A table of effective hole mass, effective electron mass and minimum direct gap for crystals of four elements

The table gives calculated effective hole mass, effective electron mass and minimum direct gap for 16 crystals of four elements. The calculations were done in GPAW 26.7.0 at the PBEsol level. We did not need any calculation for the mean atomic mass, because it comes straight from the formula.

\begin{tabular}{lrrrrr}
\hline
crystal & structure & hole mass (mₑ) & electron mass (mₑ) & mean atomic mass (u) & minimum direct gap (eV) \\
\hline
CaHfAl2O6 & R32 & 0.9 & 0.73 & 37 & 3.846 \\
K2NaAsCl6 & Fm-3m & 2.2 & 0.52 & 39 & 3.222 \\
Na2Mg2SbP & P4mm & 0.5 & 0.21 & 41 & 0.853 \\
HfSiSnO6 & P1 & 3.8 & 0.61 & 47 & 3.356 \\
ZrHf2TiO8 & Cm & 2.9 & 0.97 & 52 & 3.136 \\
HfCd2GeO6 & R3 & 2.2 & 0.28 & 57 & 2.107 \\
Sr3Hf2SnO9 & P4/mmm & 1.3 & 0.42 & 59 & 3.362 \\
K2CdPbCl6 & P4/mmm & 0.2 & 0.39 & 61 & 2.252 \\
Ti2SnPb3O9 & Cm & 0.6 & 1.35 & 65 & 2.576 \\
Mg2ZnCdSe4 & Cm & 0.3 & 0.12 & 68 & 1.380 \\
Ba3ZrPb2O9 & P-3m1 & 1.1 & 0.22 & 71 & 1.118 \\
BaNa3LuSe4 & P-43m & 1.2 & 0.30 & 77 & 2.464 \\
NaAg2IBr2 & P3m1 & 0.8 & 0.22 & 88 & 1.233 \\
Cs2Pb2Br3Cl3 & P4mm & 0.3 & 0.46 & 103 & 1.836 \\
Cs2CdPbI6 & Fm-3m & 0.5 & 0.20 & 135 & 1.609 \\
TlPbI2Br & P4/mmm & 0.1 & 0.14 & 149 & 1.038 \\
\hline
\end{tabular}

The minimum direct gap ranges from 0.853 eV for Na2Mg2SbP up to 3.846 eV for CaHfAl2O6. When we compare the effective electron mass with the minimum direct gap, we see that a larger effective electron mass usually comes with a larger minimum direct gap. This does not hold for Ti2SnPb3O9 and Sr3Hf2SnO9, though: the effective electron mass of Ti2SnPb3O9 is larger (1.35 mₑ compared with 0.42 mₑ), yet its minimum direct gap is smaller than that of Sr3Hf2SnO9 (2.576 eV compared with 3.362 eV). We split the table into the 5 crystals that contain hafnium and the others. The mean minimum direct gap is 3.161 eV for the first group and 1.780 eV for the second.